The table that follows reports the volume per atom and bulk modulus of 8 crystals of space group C2/m that contain nitrogen, each calculated with SevenNet-l3i5 in SevenNet.

| crystal | volume per atom (Å³) | bulk modulus (GPa) |
|---|---|---|
| Sr2HfSnN4 | 14.6 | 137.2 |
| ScAlInN3 | 11.2 | 176.7 |
| Sc3In2N5 | 12.2 | 181.0 |
| Sc5Al2N7 | 10.7 | 202.9 |
| HfWMo2N4 | 10.7 | 246.8 |
| ZrTi2TaN4 | 10.5 | 271.1 |
| Hf7NbN8 | 11.6 | 272.1 |
| ZrTi6N7 | 10.0 | 283.0 |

The bulk modulus ranges from 137.2 GPa for Sr2HfSnN4 up to 283.0 GPa for ZrTi6N7. The volume per atom and the bulk modulus largely run against each other, so a larger volume per atom mostly comes with a lower bulk modulus.

An exception is Hf7NbN8: its volume per atom is larger than that of Sc5Al2N7 (11.6 Å³ against 10.7 Å³), yet its bulk modulus is higher (272.1 GPa against 202.9 GPa). For the 3 crystals that contain scandium, the mean bulk modulus comes to 186.9 GPa, against 242.0 GPa for all others.